### Crystals that contain selenium: shear modulus, minimum direct gap, elastic constant C11 and density

All values in the table are calculated. They cover the shear modulus, minimum direct gap, elastic constant C11 and density of 8 crystals that contain selenium and come from r2SCAN+D3(BJ)-ATM runs in the unnamed plane-wave code.

| crystal | shear modulus (GPa) | minimum direct gap (eV) | C11 (GPa) | density (g/cm³) |
|---|---|---|---|---|
| RuSe2 (Pa-3) | 106 | 0.806 | 344.3 | 8.161 |
| WSeS (P-6m2) | 39 | 0.955 | 227.4 | 8.391 |
| MoSeS (P-6m2) | 36 | 0.823 | 206.6 | 5.907 |
| MoTeSe (R3m) | 30 | 1.372 | 153.2 | 7.252 |
| Zn2SeS (P-4m2) | 33 | 2.212 | 126.6 | 4.811 |
| SnSeS (P3m1) | 20 | 1.785 | 120.8 | 5.114 |
| GaSe (P6_3/mmc) | 19 | 1.508 | 102.7 | 4.984 |
| ZnCdSe2 (P-4m2) | 21 | 1.339 | 93.5 | 5.503 |

In most cases a crystal with a higher elastic constant C11 also has a higher shear modulus. One exception is MoTeSe, whose elastic constant C11 of 153.2 GPa is higher than the 126.6 GPa of Zn2SeS, whilst its shear modulus, 30 GPa, is lower than 33 GPa. At the top end, RuSe2 reaches a shear modulus of 106 GPa, and at the bottom end GaSe has 19 GPa.